**Calculated net spin moment per atom outside the frozen 4f shells, volume per atom and formation energy for crystals of space group Immm**

For 13 crystals of space group Immm, net spin moment per atom outside the frozen 4f shells, volume per atom and formation energy were calculated with PBE using VASP 6.6.1 and are tabulated below.

```
crystal        net moment per atom, without frozen 4f (μB)  volume per atom (Å³)  formation energy (eV/atom)
Nd6MgMnCo                                              0.2                 28.60                        0.02
Nd6Ni2Sn                                               0.0                 28.14                       -0.32
Tb6GaCo2                                               0.0                 24.47                       -0.28
Er6InCo2                                               0.0                 24.40                       -0.29
Tm6Co2Sn                                               0.0                 24.00                       -0.36
Dy3Cd9Ni2                                              0.0                 21.88                       -0.20
Tm3Mg3Cr8                                              0.0                 18.57                        0.32
Er3Co6Sn5                                              0.0                 18.18                       -0.34
Sm2Cr2Al16Pt7                                          0.2                 17.09                       -0.72
TmAl6Fe2Co4                                            0.4                 13.64                       -0.43
PrFe6Ni4Re2                                            1.2                 13.31                        0.00
DyFe10Mo2                                              1.4                 13.23                       -0.01
TmMn2Cr2Fe8                                            0.7                 12.43                        0.02
```

The volume per atom is largest for Nd6MgMnCo (28.60 Å³) and smallest for TmMn2Cr2Fe8 (12.43 Å³). Crystals with a larger net spin moment per atom outside the frozen 4f shells mostly have a smaller volume per atom. The trend does not hold for Nd6MgMnCo and Dy3Cd9Ni2. Nd6MgMnCo has the larger net spin moment per atom outside the frozen 4f shells, 0.2 μB against 0.0 μB, but its volume per atom is larger, 28.60 Å³ against 21.88 Å³. For the 4 crystals that contain iron, the volume per atom averages 13.15 Å³. The remaining crystals average 22.81 Å³.